For 13 crystals that contain gallium, we calculated the maximum zone-centre phonon frequency without LO shift, Fermi velocity and volume per atom with PBE, using VASP, and gathered the results in the table. The average atomic mass comes from the chemical formula rather than from the calculations.

| crystal | mean atomic mass (u) | max. phonon at Γ, no LO shift (cm⁻¹) | mean Fermi velocity (×10⁵ m/s) | volume per atom (Å³) |
|---|---|---|---|---|
| AlGaPN (R3m) | 35.42 | 653.1 | 4.75 | 15.95 |
| Li2GaAu (F-43m) | 70.14 | 381.8 | 10.18 | 15.14 |
| MnGaPt2 (Heusler) | 128.71 | 205.5 | 6.30 | 15.06 |
| AlGa3 (I4/mmm) | 59.04 | 189.5 | 14.16 | 18.17 |
| GaSbAs2 (P-4m2) | 85.33 | 203.3 | 4.88 | 29.01 |
| Hf2AlGa (Cmmm) | 113.42 | 292.7 | 4.46 | 18.62 |
| GaAgTeSe (P4/mmm) | 96.04 | 149.1 | 7.90 | 23.30 |
| AlGaNi2 (Heusler) | 53.52 | 293.4 | 7.07 | 12.24 |
| GaInPt (half-Heusler) | 126.54 | 151.4 | 9.98 | 20.53 |
| HfGa (WC type) | 124.11 | 214.1 | 3.93 | 19.57 |
| GaAg2Pt (F-43m) | 120.14 | 160.4 | 10.16 | 16.50 |
| LiGa2Pd (Heusler) | 63.20 | 332.2 | 10.05 | 14.84 |
| GaBi (rock salt) | 139.35 | 104.7 | 12.39 | 27.02 |

Here volume per atom and maximum zone-centre phonon frequency without LO shift pull in opposite directions. Where the volume per atom is larger, the maximum zone-centre phonon frequency without LO shift is usually lower. The trend does not hold for AlGaPN and AlGaNi2. With 15.95 Å³ against 12.24 Å³, AlGaPN is the one whose volume per atom is larger, but its maximum zone-centre phonon frequency without LO shift is higher (653.1 cm⁻¹ against 293.4 cm⁻¹).

PBE usually gives volumes slightly larger than measured ones, and therefore densities that are slightly too low.